# Table of computed outward shift of the neighbours, density of states near the Fermi level and defect formation energy for point defects in crystals that contain ruthenium

For 8 point defects in crystals that contain ruthenium, the outward shift of the neighbours, density of states near the Fermi level and defect formation energy given here were obtained from calculations with r2SCAN+SOC, performed in the unnamed plane-wave code.

```
crystal     crystal structure                                              defect  mean outward shift of neighbours (Å)  DOS within 0.4 eV of the Fermi level (states/eV per atom)  defect formation energy (eV)
Sc3AuRu2               P4/mmm                 Au-on-Ru antisite, cell of 24 atoms                                 0.057                                                       0.42                         −0.33
Al4Co2CuRu             I4/mmm                        Ru vacancy, cell of 31 atoms                                 0.000                                                       0.37                          1.55
Al3Ru4Mo               I4/mmm                 Ru-on-Mo antisite, cell of 32 atoms                                 0.003                                                       0.54                          1.64
LiZn2Ru               Heusler                        Zn vacancy, cell of 31 atoms                                −0.086                                                       0.53                          2.17
V15Ru                   Pm-3m           V vacancy (site 2 of 4), cell of 31 atoms                                −0.102                                                       1.34                          2.23
Al3Rh2Ru               P4/mmm  Ru-on-Al antisite (14-fold site), cell of 24 atoms                                 0.011                                                       0.40                          3.24
Nb3Ru                  P4/mmm                        Ru vacancy, cell of 31 atoms                                −0.048                                                       0.67                          3.61
AlRu                CsCl type                        Al vacancy, cell of 31 atoms                                −0.076                                                       0.81                          4.66
```

The values of the outward shift of the neighbours span the interval between −0.102 Å, found for the V vacancy in V15Ru, and 0.057 Å, found for the Au-on-Ru antisite in Sc3AuRu2. Crystals with a higher density of states near the Fermi level generally have a smaller outward shift of the neighbours, although the relation is not strict. A counterexample is provided by the Au-on-Ru antisite in Sc3AuRu2 and the Ru vacancy in Al4Co2CuRu. With a density of states near the Fermi level of 0.42 states/eV per atom, the Au-on-Ru antisite in Sc3AuRu2 exceeds the 0.37 states/eV per atom of the Ru vacancy in Al4Co2CuRu in this respect, yet its outward shift of the neighbours is larger: 0.057 Å, as opposed to 0.000 Å for the Ru vacancy in Al4Co2CuRu. Although the density of states near the Fermi level of the Ru-on-Mo antisite in Al3Ru4Mo (0.54 states/eV per atom) is close to that of the Zn vacancy in LiZn2Ru (0.53 states/eV per atom), the two crystals differ markedly in outward shift of the neighbours: 0.003 Å against −0.086 Å. The defects are neutral, and their energies correspond to the exchange of atoms with the elements in their pure form.